### Substitution energy and change in volume per atom of point defects in crystals that contain manganese, computed values

All substitution energy and change in volume per atom values for the 12 point defects in crystals that contain manganese below were calculated in SevenNet 0.13.0 at the SevenNet-0 level.

```
crystal      crystal structure                                                             defect  substitution energy (eV)  change in volume (%)
MnSe                      R-3m                                         Sb-doped, cell of 28 atoms                     0.743                  2.68
MnAl2Ni3                P4/mmm                                         Ga-doped, cell of 24 atoms                     1.528                  3.48
MnGaCo2                Heusler                                         Zn-doped, cell of 32 atoms                     0.747                  0.01
LaMnSi2                   Cmcm  Ba-doped, −1% biaxial strain in the (010) plane, cell of 32 atoms                     1.846                  1.38
Nb2MnCoSb2                 R3m                                         Ni-doped, cell of 24 atoms                     0.105                  0.26
Sc2MnSe4              I4_1/amd                                         Cr-doped, cell of 28 atoms                     0.674                 −0.01
MnFe2NiB2                 Fmm2                                         Cu-doped, cell of 36 atoms                     0.698                  1.71
MnAl2FeRh4              P4/mmm                                         Mg-doped, cell of 32 atoms                    −1.245                  0.42
Mn6Ni16P7                Fm-3m                                          C-doped, cell of 29 atoms                     3.104                 −2.66
MnPt3               Cu3Au type                                         Au-doped, cell of 32 atoms                     1.640                  0.65
Mg2Mn3AlSe8               R-3m                                         Ga-doped, cell of 28 atoms                     1.047                 −0.14
CaMnSi                  P4/nmm                                         Ge-doped, cell of 24 atoms                    −0.007                  0.55
```

The substitution energy is highest for C-doped Mn6Ni16P7, at 3.104 eV, and lowest for Mg-doped MnAl2FeRh4, at −1.245 eV. No consistent pattern links the substitution energy to the change in volume per atom among the crystals listed. Sb-doped MnSe and Zn-doped MnGaCo2 nearly match in substitution energy, at 0.743 eV and 0.747 eV, but not in change in volume per atom, where they give 2.68 % and 0.01 %. Defect energies are for neutral defects, with the atoms added or removed exchanged with the pure elements.